Calculated band gap and surface energy of films with (11-20) faces that contain oxygen

We calculated the band gap and surface energy of 17 films with (11-20) faces that contain oxygen with PBE in the unnamed code, and the table summarizes the results.

```
crystal,crystal structure,film,band gap (eV),surface energy (J/m²)
ScInO3(11-20),R3c,5.5 Å,1.937,1.21
Ag2O(11-20),CdI2 type,12.8 Å,0.000,0.79
In2CO(11-20),R3m,9.2 Å,0.000,0.88
KCaCO3F(11-20),P-6m2,10.3 Å,3.962,0.41
CaSb2O6(11-20),P-31m,8.0 Å,1.700,1.20
SrCeO3(11-20),P3m1,7.7 Å,1.865,0.73
MgZnO2(11-20),P3m1,4.9 Å,2.205,1.13
Cs2O(11-20),R-3m,8.5 Å,0.616,0.12
BaSb2O6(11-20),P-31m,10.8 Å,2.217,0.94
InCuO2(11-20),P3m1,3.5 Å,0.852,0.42
CoAgO2(11-20),P6_3/mmc,4.3 Å,0.000,1.33
ScInCdO4(11-20),R3m,3.5 Å,1.879,0.76
NaLaSeO(11-20),R3m,4.0 Å,2.588,0.33
MgBe3O4(11-20),P3m1,4.3 Å,3.708,0.84
MgO(11-20),wurtzite,5.0 Å,2.719,1.35
BaSrO2(11-20),R-3m,5.7 Å,0.923,1.07
LuGaO3(11-20),R3c,10.8 Å,2.605,1.02
```

Knowing the surface energy of a crystal in this table tells you little about its band gap. Of all the crystals listed, MgO(11-20) has the highest surface energy, at 1.35 J/m². The lowest value belongs to Cs2O(11-20), at 0.12 J/m². Although the surface energy of CoAgO2(11-20) (1.33 J/m²) is close to that of MgO(11-20) (1.35 J/m²), their band gaps differ clearly, at 0.000 eV and 2.719 eV.